Listed below are the Fermi velocity, elastic constant C12 and band gap of 8 crystals of two elements. The values were calculated with VASP 6.6.1 at the PBE+D3(BJ) level.

```
crystal  structure  mean Fermi velocity (×10⁵ m/s)  C12 (GPa)  band gap (eV)
PdPb2       I4/mmm                           7.947       51.7            0.0
CuI2        P4/mmm                           5.803       37.0            0.0
CuCl2       P4/mmm                           4.181       48.1            0.0
TaS2           R3m                           2.785       66.9            0.0
LuH2      fluorite                           7.216       67.1            0.0
TaSe2    CdI2 type                           5.712       24.6            0.0
LaH2      fluorite                           5.074       52.8            0.0
CuBr2       P4/mmm                           4.661       39.8            0.0
```

Among the crystals listed, LuH2 exhibits the highest elastic constant C12, at 67.1 GPa, while TaSe2 exhibits the lowest, at 24.6 GPa. For the crystals considered here, Fermi velocity and elastic constant C12 vary largely independently of each other. The elastic constant C12 decreases monotonically in the series CuCl2 48.1 GPa, CuBr2 39.8 GPa, CuI2 37.0 GPa, which differs only in one element taken from successive periods of the same group.